# Elastic constant C44, formation energy and Debye temperature for a set of crystals that contain silicon

For 9 crystals that contain silicon, we calculated the elastic constant C44, formation energy and Debye temperature with MACE-MPA-0 as implemented in MACE 0.3.16.

| crystal | C44 (GPa) | formation energy (eV/atom) | elastic Debye temperature (K) |
|---|---|---|---|
| Si3Sn (P3m1) | 28.4 | 0.13 | 347.80 |
| CoNiRuSi6 (P3m1) | 41.9 | -0.39 | 358.47 |
| Ti3Ir3Si2Ge (P-62m) | 96.5 | -0.85 | 360.41 |
| Co2RuSi6 (P-3m1) | 46.9 | -0.41 | 362.71 |
| VRuSi (half-Heusler) | 59.1 | -0.36 | 401.35 |
| Si8Ge3Sn (P3m1) | 35.4 | 0.06 | 403.97 |
| TiTa2SiC2 (I4mm) | 45.9 | -0.42 | 406.88 |
| Zr3Ta2Si3 (P6_3/mcm) | 63.5 | -0.78 | 407.43 |
| NbSiN2 (P3m1) | 88.9 | -0.79 | 639.39 |

On the whole, the elastic constant C44 and the formation energy move in opposite directions, with a higher elastic constant C44 mostly matching a lower formation energy. A departure from this pattern appears for VRuSi and TiTa2SiC2. The elastic constant C44 is higher for VRuSi (59.1 GPa) than for TiTa2SiC2 (45.9 GPa), yet the formation energy is higher for VRuSi (-0.36 eV/atom) than for TiTa2SiC2 (-0.42 eV/atom). Across the table, the formation energy spans from -0.85 eV/atom for Ti3Ir3Si2Ge up to 0.13 eV/atom for Si3Sn.